### Calculated elastic constant C13, elastic constant C12, Debye temperature and formation energy of crystals of space group P3m1

The table lists 10 crystals of space group P3m1. For each, it gives the elastic constant C13, elastic constant C12, Debye temperature and formation energy. The values were calculated with PBEsol in the unnamed code.

```
crystal,C13 (GPa),C12 (GPa),elastic Debye temperature (K),formation energy (eV/atom)
ZrNb2VN4,170.1,188.7,733,-1.37
ZrNb2WN4,200.0,223.1,624,-1.15
ZrTa3Al2C2,116.7,106.4,472,-0.62
MgZnO2,98.2,112.1,465,-2.06
Mg2Zn2SeS3,41.5,51.0,313,-1.07
ZrNbSi,103.7,89.1,296,-0.20
Al2GaBiAs2,30.4,39.3,271,-0.15
In4SbAs2P,30.1,41.0,226,-0.13
Zn3Hg3Se2S4,44.1,49.4,213,-0.44
BeCd5Te4Se2,32.1,35.8,177,-0.39
```

- The elastic constant C12 was highest for ZrNb2WN4 (223.1 GPa) and lowest for BeCd5Te4Se2 (35.8 GPa).
- Debye temperature and elastic constant C12 tended to rise together. A higher Debye temperature usually came with a higher elastic constant C12.
- Al2GaBiAs2 went against this. Its Debye temperature was higher than that of Zn3Hg3Se2S4 (271 K against 213 K). Yet its elastic constant C12 was lower: 39.3 GPa against 49.4 GPa.
- Among the crystals that contain niobium, 3 in all, the elastic constant C12 averaged 167.0 GPa. The remaining crystals averaged 62.1 GPa.